Point defects in crystals that contain antimony: defect formation energy, maximum shift of a host atom and outward shift of the neighbours

This update covers 9 point defects in crystals that contain antimony, with the defect formation energy, maximum shift of a host atom and outward shift of the neighbours of each calculated with PBEsol in VASP.

| crystal | crystal structure | defect | defect formation energy (eV) | max. shift of a host atom (Å) | mean outward shift of neighbours (Å) |
|---|---|---|---|---|---|
| Al2SbAs | P-4m2 | As vacancy, cell of 31 atoms | 3.595 | 0.539 | -0.34 |
| SrTiNi2Sb2 | R3m | Ni-on-Sb antisite (4-fold site), cell of 24 atoms | 3.010 | 0.173 | -0.15 |
| NbCo2SbS2 | Pmn2_1 | S vacancy (next to 3 Co and 1 Nb), cell of 23 atoms | 2.737 | 0.136 | -0.07 |
| Al2GaIn3Sb6 | P-4m2 | Al vacancy, cell of 23 atoms | 2.174 | 0.380 | -0.35 |
| PdSbSe | P2_13 | Se vacancy, cell of 23 atoms | 1.916 | 0.508 | -0.11 |
| Al3GaSbAs3 | R3m | As-on-Ga antisite, cell of 32 atoms | 1.563 | 0.181 | 0.12 |
| Ni3Pt3Sb2 | P-4m2 | Sb vacancy (next to 8 Ni and 4 Pt), cell of 31 atoms | 1.381 | 0.191 | -0.09 |
| Mg6CuSb | Amm2 | Cu-on-Sb antisite, cell of 32 atoms | 0.944 | 0.307 | -0.17 |
| FeNi6Sb | P4/mmm | Sb-on-Fe antisite, cell of 32 atoms | -0.315 | 0.078 | 0.07 |

The As-on-Ga antisite in Al3GaSbAs3 comes out on top for outward shift of the neighbours with 0.12 Å, while the Al vacancy in Al2GaIn3Sb6 sits at the bottom with -0.35 Å. As a rough rule here, the larger the maximum shift of a host atom, the smaller the outward shift of the neighbours. Compare the Se vacancy in PdSbSe with the Cu-on-Sb antisite in Mg6CuSb. The maximum shift of a host atom is larger for the Se vacancy in PdSbSe (0.508 Å against 0.307 Å), but the outward shift of the neighbours of the Se vacancy in PdSbSe is larger (-0.11 Å against -0.17 Å). The S vacancy in NbCo2SbS2 and the As-on-Ga antisite in Al3GaSbAs3 break the tendency too, since the As-on-Ga antisite in Al3GaSbAs3 reaches the larger maximum shift of a host atom (0.181 Å against 0.136 Å) but ends up with the larger outward shift of the neighbours (0.12 Å against -0.07 Å).